## Computed volume per atom and density for elemental crystals

The table below lists the calculated volume per atom and density of 10 elemental crystals. All values were obtained with PBE in VASP. With PBE, calculated volumes are usually a little larger than measured ones, so the densities come out slightly low.

```
crystal,structure,volume per atom (Å³),density (g/cm³)
Sr,I4_1/amd,55.59,2.62
O,diamond,10.65,2.50
Br,C2/c,40.47,3.28
Ge,P-4n2,20.60,5.86
Li,C2,20.08,0.57
S,I4_1/amd,23.70,2.25
Se,hcp,22.32,5.88
Y,I4/mmm,32.22,4.58
Mg,P-3m1,23.01,1.75
As,I2_13,24.22,5.14
```

The highest density in the table belongs to Se (5.88 g/cm³), and the lowest belongs to Li (0.57 g/cm³). Sorting the crystals by volume per atom brings no visible order to their density. The densities reported here are the mean atomic mass, in u, divided by the volume per atom, in Å³, multiplied by 1.6605 to express them in g/cm³.